Crystals of space group P-43m that contain carbon, formation energy and lattice parameter a

Here are 9 crystals of space group P-43m that contain carbon. Their formation energy and lattice parameter a were calculated with r2SCAN in GPAW. The mean atomic mass is not a computed result, it follows from the formula.

| crystal | formation energy (eV/atom) | mean atomic mass (u) | a (Å) |
|---|---|---|---|
| Ta3SiC4 | 0.00 | 77 | 4.7200 |
| GeSn3C4 | 0.64 | 60 | 4.9224 |
| Ga4C | 0.54 | 58 | 4.3085 |
| SiSn3C4 | 0.50 | 54 | 4.8631 |
| Sn3C5 | 1.15 | 52 | 4.6900 |
| Ge5C3 | 0.57 | 50 | 4.8668 |
| Si4Ge3C | 0.22 | 43 | 5.2553 |
| Si3SnC4 | 0.03 | 31 | 4.5304 |
| Si4GeC3 | 0.19 | 28 | 4.6723 |

Si4Ge3C tops the table in lattice parameter a with 5.2553 Å, while Ga4C sits at the bottom with 4.3085 Å. There is no clear relation between the lattice parameter a and the formation energy in this table.